Here we have 6 crystals of three elements, and for each one the table lists the mean nearest-neighbour distance, density of states near the Fermi level and density, all calculated with PBE in SIESTA.

| crystal | structure | mean nearest-neighbour distance (Å) | DOS within 0.2 eV of the Fermi level (states/eV per atom) | density (g/cm³) |
|---|---|---|---|---|
| La2Ir2I | P6_3/mmc | 2.98 | 0.7 | 8.94 |
| Li2LuIn | Heusler | 2.93 | 0.2 | 6.50 |
| ScTi6W | P-6m2 | 2.88 | 1.3 | 6.06 |
| CuAgSi | P6_3/mmc | 2.60 | 0.3 | 7.27 |
| NiCu2Ir | P4mm | 2.54 | 1.1 | 12.63 |
| Ti2CN | R-3m | 2.15 | 0.3 | 5.09 |

If we look down the density of states near the Fermi level column, ScTi6W has the highest density of states near the Fermi level, 1.3 states/eV per atom, while Li2LuIn has the lowest density of states near the Fermi level, 0.2 states/eV per atom. Here the density of states near the Fermi level doesn't say much about the density, and the two don't line up in any clear way.